**Calculated density of states near the Fermi level, surface energy and work function for films with (10-10) faces**

The following values of density of states near the Fermi level, surface energy and work function were obtained by calculation for 10 films with (10-10) faces. All calculations used PBE as implemented in Quantum ESPRESSO 7.5.

```
crystal          crystal structure    film  DOS within 0.2 eV of the Fermi level (states/eV per atom)  surface energy (J/m²)  work function (eV)
InCd3(10-10)                  R-3m   5.8 Å                                                        0.4                    0.4                3.94
Ti2NbCN2(10-10)              P-3m1  10.6 Å                                                        0.4                    2.5                3.83
In3Ni2(10-10)                P-3m1  11.5 Å                                                        0.5                    1.2                4.33
ZrTiN2(10-10)                 R-3m   5.4 Å                                                        0.6                    2.5                3.80
Al3Cu2(10-10)                P-3m1   3.6 Å                                                        0.6                    1.5                4.31
TiCrSe2(10-10)               P-3m1   9.5 Å                                                        0.6                    0.5                4.34
YMgTl(10-10)                 P-62m  13.1 Å                                                        0.7                    1.1                3.43
NiS(10-10)               NiAs type  14.9 Å                                                        0.7                    0.5                5.37
Sc2Pb(10-10)              P6_3/mmc   4.4 Å                                                        1.5                    1.0                3.71
Ni2Pd(10-10)             CdI2 type   4.6 Å                                                        1.9                    1.8                4.82
```

The work function ranges from 3.43 eV for YMgTl(10-10) to 5.37 eV for NiS(10-10). A plot of the work function against the surface energy for these crystals would show no clear trend. Averaged over the 3 crystals that contain nickel, the work function is 4.84 eV, against 3.91 eV for the remaining crystals.